# Change in volume per atom and distance to the site's neighbours of point defects in crystals that contain arsenic

Listed are 17 point defects in crystals that contain arsenic with their change in volume per atom and distance to the site's neighbours, as calculated with CHGNet 0.3.0 in the chgnet package.

```
crystal	crystal structure	defect	change in volume (%)	mean distance to neighbours (Å)
Ga3AsP2	Cm	Se-doped, cell of 36 atoms	0.25	2.58
GaIn2As2P	P3m1	Pb-doped, cell of 24 atoms	1.41	2.80
GaInAsN	Pmm2	25% Si, −2% biaxial strain in the (100) plane	0.49	2.45
GaInAs2	P-4m2	Cd-doped, cell of 32 atoms	0.96	2.67
Ga2In2As3P	R3m	8.33% Ge	-0.27	2.58
BaRh2As2	I4/mmm	10% Ru	-0.13	2.44
In7As4P3	R3	Si-doped, cell of 28 atoms	0.06	2.54
In5Sb3As2	R3m	Sn-doped, cell of 30 atoms	-0.30	2.85
Al2AsP	R3m	Ge-doped, +1.2% biaxial strain in the (0001) plane, cell of 28 atoms	0.75	2.50
Al2GaAs3	Imm2	In-doped, cell of 30 atoms	1.41	2.66
Al3InAs4	R3m	25% Sn	4.40	2.90
Ga4AsPN2	P3m1	6.25% Cd	0.76	2.28
SrCu4As2	R-3m	12.5% Si	-0.44	2.72
Al4Ga2Sb3As3	Cm	16.7% Se	-1.81	2.63
Li5TiAs2N	P4/mmm	Zr-doped, cell of 36 atoms	4.13	2.19
Ga3As2N	P3m1	Si-doped, cell of 24 atoms	0.23	2.39
In5AsP4	R3m	Si-doped, cell of 40 atoms	0.03	2.55
```

The largest change in volume per atom is found for Al3InAs4 with 25% Sn and the smallest change in volume per atom for Al4Ga2Sb3As3 with 16.7% Se, at 4.40 % and -1.81 %. In this set, the distance to the site's neighbours does not follow the change in volume per atom in any clear way.